## Crystals of two elements: effective electron mass and mean nearest-neighbour distance

For 20 crystals of two elements, effective electron mass and mean nearest-neighbour distance were computed at the r2SCAN level with the unnamed code, as listed below. The mean atomic mass is not a calculated result. It follows from the formula.

```
crystal	electron mass (mₑ)	mean nearest-neighbour distance (Å)	mean atomic mass (u)
CdSe (zinc blende)	0.09	2.6560	96
ZnSe (zinc blende)	0.12	2.4532	72
Si5Sn3 (P-43m)	0.18	2.4762	62
Na3P (ReO3 type)	0.22	2.7426	25
In2S3 (Cc)	0.24	2.4415	65
Si13Sn (R3)	0.26	2.3669	35
Si3Ge2 (R-3m)	0.26	2.3848	46
Mg2C (antifluorite)	0.27	2.3479	20
BP (zinc blende)	0.30	1.9644	21
Sn3O4 (P4_2/mbc)	0.33	2.0895	60
RbBr (CsCl type)	0.33	3.5749	83
SnC7 (P-43m)	0.46	1.7138	25
ZnP2 (Pna2_1)	0.49	2.2336	42
SiO2 (Ima2)	0.61	1.6075	20
TiO2 (P4_2/nmc)	0.79	1.8846	27
TiC (P6_3mc)	0.82	2.0301	30
ScN (zinc blende)	0.85	2.1096	29
Sc2O3 (Ia-3)	1.13	2.0863	28
TiO2 (P3_121)	1.21	1.8083	27
FeAs2 (Pnnm)	1.40	2.3603	69
```

As a rule, the entries with larger mean nearest-neighbour distances show smaller effective electron masses. The trend breaks for FeAs2 and SnC7. Although the mean nearest-neighbour distance of FeAs2 is larger, at 2.3603 Å against 1.7138 Å, its effective electron mass of 1.40 mₑ is larger than the 0.46 mₑ of SnC7. Of all entries, FeAs2 reaches the largest effective electron mass (1.40 mₑ), while CdSe has the smallest (0.09 mₑ). The 3 crystals that contain titanium have a mean effective electron mass of 0.94 mₑ, the others one of 0.44 mₑ. Si3Ge2 and FeAs2 have nearly the same mean nearest-neighbour distance, 2.3848 Å and 2.3603 Å, but clearly different effective electron masses, 0.26 mₑ and 1.40 mₑ.